# Calculated surface energy and mean nearest-neighbour distance of films with (100) faces

Table entries give the surface energy and mean nearest-neighbour distance for 18 films with (100) faces. These values come from PET-MAD-S 1.6 calculations carried out in UPET 0.3.1.

```json
[
  {"crystal": "Ca2MgZnPd(100)", "crystal structure": "Imm2", "film": "6.5 Å", "surface energy (J/m²)": 0.88, "mean nearest-neighbour distance (Å)": 2.75},
  {"crystal": "ZrHfCu(100)", "crystal structure": "I4mm", "film": "4.7 Å", "surface energy (J/m²)": 2.09, "mean nearest-neighbour distance (Å)": 2.74},
  {"crystal": "TiTaSi2Ge2(100)", "crystal structure": "C2", "film": "6.4 Å", "surface energy (J/m²)": 1.83, "mean nearest-neighbour distance (Å)": 2.57},
  {"crystal": "Mg3TeSeS(100)", "crystal structure": "Imm2", "film": "6.4 Å", "surface energy (J/m²)": 0.53, "mean nearest-neighbour distance (Å)": 2.51},
  {"crystal": "Ca4P2O(100)", "crystal structure": "I4/mmm", "film": "6.8 Å", "surface energy (J/m²)": 1.14, "mean nearest-neighbour distance (Å)": 2.51},
  {"crystal": "ZrVP(100)", "crystal structure": "Pnma", "film": "6.6 Å", "surface energy (J/m²)": 2.46, "mean nearest-neighbour distance (Å)": 2.48},
  {"crystal": "NiPtGe2(100)", "crystal structure": "Pmn2_1", "film": "5.4 Å", "surface energy (J/m²)": 1.36, "mean nearest-neighbour distance (Å)": 2.38},
  {"crystal": "TiS2(100)", "crystal structure": "Pca2_1", "film": "12.2 Å", "surface energy (J/m²)": 0.78, "mean nearest-neighbour distance (Å)": 2.34},
  {"crystal": "SrZrO3(100)", "crystal structure": "Pnma", "film": "8.7 Å", "surface energy (J/m²)": 1.38, "mean nearest-neighbour distance (Å)": 2.12},
  {"crystal": "InBAsP(100)", "crystal structure": "Pmn2_1", "film": "7.4 Å", "surface energy (J/m²)": 0.68, "mean nearest-neighbour distance (Å)": 2.11},
  {"crystal": "Ta2CN(100)", "crystal structure": "Imm2", "film": "6.0 Å", "surface energy (J/m²)": 3.27, "mean nearest-neighbour distance (Å)": 2.10},
  {"crystal": "GaAg2BS4(100)", "crystal structure": "I-4", "film": "8.2 Å", "surface energy (J/m²)": 0.63, "mean nearest-neighbour distance (Å)": 2.10},
  {"crystal": "Ga3As2N(100)", "crystal structure": "Imm2", "film": "7.6 Å", "surface energy (J/m²)": 0.57, "mean nearest-neighbour distance (Å)": 2.09},
  {"crystal": "Ru2SiC(100)", "crystal structure": "P2_1", "film": "8.8 Å", "surface energy (J/m²)": 2.18, "mean nearest-neighbour distance (Å)": 2.07},
  {"crystal": "Li2SnO3(100)", "crystal structure": "Cmc2_1", "film": "15.1 Å", "surface energy (J/m²)": 0.72, "mean nearest-neighbour distance (Å)": 1.92},
  {"crystal": "TaNbVWO8(100)", "crystal structure": "Imm2", "film": "10.0 Å", "surface energy (J/m²)": 1.48, "mean nearest-neighbour distance (Å)": 1.91},
  {"crystal": "MgZnO2(100)", "crystal structure": "Pmn2_1", "film": "4.9 Å", "surface energy (J/m²)": 1.38, "mean nearest-neighbour distance (Å)": 1.90},
  {"crystal": "AlBN2(100)", "crystal structure": "Pmn2_1", "film": "9.9 Å", "surface energy (J/m²)": 0.87, "mean nearest-neighbour distance (Å)": 1.61}
]
```

There is no discernible relation between the mean nearest-neighbour distance and the surface energy in these data. The surface energy ranges from 0.53 J/m² for Mg3TeSeS(100) to 3.27 J/m² for Ta2CN(100).